**Crystals of space group Pm that contain nitrogen: lattice parameter c, lattice parameter b and effective electron mass**

For 9 crystals of space group Pm that contain nitrogen I calculated the lattice parameter c, lattice parameter b and effective electron mass with PBEsol, using CP2K, and collected the results below.

```
crystal	c (Å)	b (Å)	electron mass (mₑ)
Hf2Si3GeN8	7.98	3.10	0.650
HfSi4GeN8	7.87	3.02	0.548
Hf2SiN4	8.29	3.28	0.486
Si3Ge3N8	7.88	3.02	0.405
HfSi3GeSnN8	8.06	3.10	0.355
Hf2GeSn3N8	8.72	3.42	0.240
Si2GeSn3N8	8.36	3.21	0.240
Ge2SnN4	8.30	3.23	0.180
HfGeSn4N8	8.80	3.43	0.166
```

Crystals with a larger effective electron mass mostly have a smaller lattice parameter c, though not in every case. This does not hold for Hf2GeSn3N8 and Ge2SnN4, though: the effective electron mass of Hf2GeSn3N8 is larger (0.240 mₑ compared with 0.180 mₑ), yet its lattice parameter c is larger than that of Ge2SnN4 (8.72 Å compared with 8.30 Å).